Computed formation energy, transverse speed of sound and longitudinal speed of sound for crystals that contain aluminium

Listed below are the formation energy, transverse speed of sound and longitudinal speed of sound of 8 crystals that contain aluminium, as calculated with SevenNet-l3i5 using SevenNet 0.13.0. The column for the mean atomic mass contains no calculated results, since this quantity is determined by the formula.

| crystal | structure | formation energy (eV/atom) | transverse speed of sound (km/s) | longitudinal speed of sound (km/s) | mean atomic mass (u) |
|---|---|---|---|---|---|
| TaAlFe2 | Heusler | -0.49 | 2.67 | 5.885 | 79.9 |
| AlInO3 | cubic perovskite | -1.85 | 3.74 | 7.066 | 38.0 |
| TiAl2W3C2 | P3m1 | -0.26 | 2.47 | 5.046 | 84.7 |
| Al2CoCu2 | R3m | -0.11 | 2.95 | 6.245 | 48.0 |
| Sc2AlIn3N6 | Pm | -0.63 | 3.50 | 6.663 | 45.4 |
| Li2AlGaO4 | Pc | -2.39 | 3.85 | 6.779 | 21.8 |
| ZnAl2O4 | spinel | -2.63 | 4.64 | 8.464 | 26.2 |
| TiAlRu2 | Heusler | -0.78 | 2.43 | 5.493 | 69.2 |

The longitudinal speeds of sound and transverse speeds of sound in the table are broadly correlated: crystals with a higher longitudinal speed of sound mostly show a higher transverse speed of sound. Counter to this tendency, the transverse speed of sound of AlInO3 (3.74 km/s) is lower than that of Li2AlGaO4 (3.85 km/s), even though the longitudinal speed of sound of AlInO3 is higher (7.066 km/s vs 6.779 km/s). With 8.464 km/s, ZnAl2O4 has the highest longitudinal speed of sound of all crystals in the table, whereas the longitudinal speed of sound of TiAl2W3C2 is lowest, at 5.046 km/s. When the crystals are divided according to whether they contain oxygen, the mean longitudinal speed of sound is 7.436 km/s for the 3 that do and 5.866 km/s for those that do not.